**Work function and surface energy for a set of films with (11-20) faces**

For 13 films with (11-20) faces, the work function and surface energy given here were calculated with PBE, using GPAW.

```
crystal	crystal structure	film	work function (eV)	surface energy (J/m²)
ZrHfC2(11-20)	R-3m	5.0 Å	3.56	3.50
TaN(11-20)	WC type	10.3 Å	4.43	3.10
Nb3VN4(11-20)	P-6m2	4.4 Å	3.77	2.81
HfNbN2(11-20)	P-6m2	9.1 Å	3.98	2.33
ScVC2(11-20)	R-3m	6.1 Å	3.34	2.32
ScInN2(11-20)	R-3m	8.2 Å	4.02	1.99
CoCu(11-20)	R-3m	7.5 Å	4.39	1.96
RuMoN2(11-20)	P6_3/mmc	5.8 Å	4.35	1.60
Cu2Au(11-20)	CdI2 type	7.0 Å	4.20	1.39
Si2GeC(11-20)	R3m	5.3 Å	4.99	1.18
PtSb(11-20)	NiAs type	10.6 Å	4.62	0.75
PtTe2(11-20)	CdI2 type	6.1 Å	5.04	0.62
SnSe2(11-20)	P6_222	10.0 Å	5.14	0.25
```

The surface energy ranges from 0.25 J/m² for SnSe2(11-20) to 3.50 J/m² for ZrHfC2(11-20). Crystals with a larger work function tend, on the whole, to have a lower surface energy. The tendency does not hold for TaN(11-20) and ScInN2(11-20). With a work function of 4.43 eV, TaN(11-20) exceeds ScInN2(11-20) (4.02 eV) in this respect, but its surface energy of 3.10 J/m² is higher than that of ScInN2(11-20), which is 1.99 J/m².